Here we turn to 6 point defects in crystals that contain beryllium. Their gap between filled and empty levels and maximum atomic spin moment, as calculated with r2SCAN in VASP, are listed in the table that follows. The geometries entering these calculations come from a prior relaxation with PBEsol.

| crystal | crystal structure | defect | gap between filled and empty levels (eV) | max. spin moment of an atom (μB) |
|---|---|---|---|---|
| Be3CdSe3S | R3m | Sb-doped, cell of 32 atoms | 0.417 | 0.25 |
| BeSe | zinc blende | H interstitial, cell of 55 atoms | 0.528 | 0.25 |
| NaBeSb | P6_3/mmc | Ga-doped, −1.6% biaxial strain in the (0001) plane, cell of 24 atoms | 0.000 | 0.14 |
| CsBe2BO3F2 | R32 | Cs interstitial, cell of 37 atoms | 1.983 | 0.28 |
| KBe2BO3F2 | R32 | Zn-doped, cell of 36 atoms | 0.642 | 0.30 |
| ZnBe3O4 | I-42m | Zn vacancy, +0.5% biaxial strain in the (001) plane, cell of 39 atoms | 0.000 | 0.33 |

Of the crystals in the table, the Zn vacancy in ZnBe3O4 has the largest maximum atomic spin moment, 0.33 μB, and Ga-doped NaBeSb the smallest, 0.14 μB. For these crystals, knowing the maximum atomic spin moment tells us little about the gap between filled and empty levels, since the two are not clearly related here. The 3 crystals that contain oxygen have a mean maximum atomic spin moment of 0.30 μB, while the remaining ones average 0.21 μB.